Volume per atom, formation energy and density across crystals of space group Im-3m

For 9 crystals of space group Im-3m, the table gives volume per atom, formation energy and density. Everything in it was computed with PBEsol in VASP 6.6.1.

```
crystal   volume per atom (Å³)  formation energy (eV/atom)  density (g/cm³)
ZnAl3Rh4                13.108                     −0.9561             8.84
ScAl4Ni3                13.581                     −0.3165             5.03
YAl3F12                 13.869                     −3.6576             2.98
Ta4Al3Ru                16.037                      0.0313            11.72
Ga7Pt3                  16.827                     −0.5433            10.59
Nb7Au                   17.253                     −0.0683            10.19
Nb3Au5                  17.429                      0.1449            15.05
SeS3                    17.786                      0.3442             4.09
Au4Pt                   21.080                      0.4691            15.49
```

Broadly, the crystals with a larger volume per atom are the ones with a higher formation energy, though there are exceptions. A case that breaks the pattern is YAl3F12. Its volume per atom is larger than that of ZnAl3Rh4 (13.869 Å³ vs. 13.108 Å³), and still its formation energy is lower, −3.6576 eV/atom against −0.9561 eV/atom for ZnAl3Rh4. The 4 crystals that contain aluminium have a mean formation energy of −1.2247 eV/atom. The rest come to 0.0693 eV/atom.